Listed: 13 crystals of space group I4/mmm that contain oxygen, with their band gap and formation energy from PBEsol calculations in Quantum ESPRESSO. The column of mean atomic mass is derived from the formula alone.

```
crystal     mean atomic mass (u)  band gap (eV)  formation energy (eV/atom)
NaAgO                         49          1.301                      -0.794
KCuO                          40          1.257                      -0.990
K3Ru2Br10O                    71          0.000                      -1.028
CsLi2CuO2                     40          2.211                      -1.245
Sr8Sb4H2O                     80          0.975                      -1.257
Sr2CuO4                       43          0.000                      -1.906
Ca2PdCl2O2                    41          0.000                      -1.934
Ba2In2O5                      65          0.000                      -1.947
Zr2Pb3O7                      76          2.030                      -2.241
Mg6HgO7                       33          0.000                      -2.325
Ba2La2CdO6                    69          0.000                      -2.451
Zr4HfO10                      47          3.367                      -3.522
Zr2Hf3O10                     59          3.472                      -3.563
```

The formation energy does not follow the band gap in any clear way. Of the crystals, 3 contain zirconium. Their mean band gap is 2.956 eV, against 0.574 eV for the others.